**Computed mean nearest-neighbour distance and band gap for a set of crystals of space group Fm-3m**

What follows is a table of mean nearest-neighbour distance and band gap for 8 crystals of space group Fm-3m, computed with SIESTA 5.4.2 at the WC level. The mean atomic mass in the table is not a result of the calculations but follows directly from the chemical formula.

| crystal | mean nearest-neighbour distance (Å) | band gap (eV) | mean atomic mass (u) |
|---|---|---|---|
| Sr2ZrSnO6 | 2.2237 | 3.9 | 48 |
| Ba2ZrHfO6 | 2.2552 | 3.2 | 64 |
| K3SbBr6 | 3.0544 | 2.8 | 72 |
| Ba2TiSiO6 | 2.0551 | 2.3 | 45 |
| Ba2NaReO6 | 2.1320 | 1.9 | 58 |
| TaNb3 | 2.8441 | 0.0 | 115 |
| NiCu7 | 2.5037 | 0.0 | 63 |
| Rb2KVF6 | 2.2317 | 0.0 | 37 |

Across the table, crystals with a larger mean nearest-neighbour distance tend to have a higher mean atomic mass as well, although the trend is not strict. One departure from this trend is Rb2KVF6: its mean nearest-neighbour distance of 2.2317 Å is larger than that of Ba2NaReO6 (2.1320 Å), yet its mean atomic mass, 37 u, is lower than the 58 u of Ba2NaReO6. Among the crystals listed, the largest mean nearest-neighbour distance belongs to K3SbBr6 (3.0544 Å) and the smallest mean nearest-neighbour distance to Ba2TiSiO6 (2.0551 Å). Band gaps calculated with WC are usually smaller than measured ones. The calculations say nothing about whether each of these crystals can be made, and a number of them exist only on paper.